# Computed distance to the site's neighbours, change in volume per atom and substitution energy for gallium-doped crystals that contain tin

For 14 gallium-doped crystals that contain tin, the distance to the site's neighbours, change in volume per atom and substitution energy were calculated with PBE using VASP 6.6.1, and the results are collected below.

```
crystal	crystal structure	defect	mean distance to neighbours (Å)	change in volume (%)	substitution energy (eV)
GeSnSe4	I-4	Ga-doped, cell of 30 atoms	2.4511	-3.2	0.32
ZnCdSnO4	Pmma	Ga-doped, cell of 28 atoms	2.0819	-1.9	1.39
AgSnSe2	R-3m	Ga-doped, cell of 28 atoms	2.7370	-1.7	0.09
Li2ZnSnS4	I-4	Ga-doped, cell of 32 atoms	2.3093	-1.7	0.71
GeSn3O8	Cmmm	Ga-doped, cell of 24 atoms	2.0248	-1.6	1.27
La2SnS5	Pbam	Ga-doped, cell of 32 atoms	2.5451	-1.3	0.36
Ti2SnC	P6_3/mmc	Ga-doped, cell of 32 atoms	3.0455	-1.1	-0.32
Ba2TiSnO6	Fm-3m	Ga-doped, cell of 40 atoms	2.0816	-0.9	1.34
Sr2HfSnO6	I4/m	Ga-doped, cell of 40 atoms	2.0367	-0.9	1.61
MgSnBi2	R3m	Ga-doped, cell of 28 atoms	2.8600	-0.5	0.24
SiGe2Sn	R3m	Ga-doped, cell of 28 atoms	2.5188	0.0	-0.29
Si2GeSn	P3m1	Ga-doped, cell of 36 atoms	2.5436	0.1	0.09
SiGe2Sn3N8	Imm2	Ga-doped, cell of 28 atoms	2.1335	0.4	0.52
Si7Sn	P-4m2	Ga-doped, cell of 32 atoms	2.4205	0.5	0.41
```

Values of substitution energy range from -0.32 eV for Ga-doped Ti2SnC to 1.61 eV for Ga-doped Sr2HfSnO6. Across the table, a higher substitution energy generally occurs with a smaller distance to the site's neighbours. Compared with Ga-doped SiGe2Sn, Ga-doped MgSnBi2 has a higher substitution energy (0.24 eV versus -0.29 eV) and yet a larger distance to the site's neighbours (2.8600 Å versus 2.5188 Å). The same kind of exception is seen for Ga-doped ZnCdSnO4 relative to Ga-doped GeSn3O8. The substitution energy of Ga-doped ZnCdSnO4 is higher at 1.39 eV versus 1.27 eV, yet its distance to the site's neighbours of 2.0819 Å is larger than the 2.0248 Å found for Ga-doped GeSn3O8. A mean substitution energy of 1.40 eV holds for the 4 crystals that contain oxygen, compared with 0.21 eV for the remaining ones. Each defect is neutral, and its energy assumes that atoms are exchanged with the pure elements.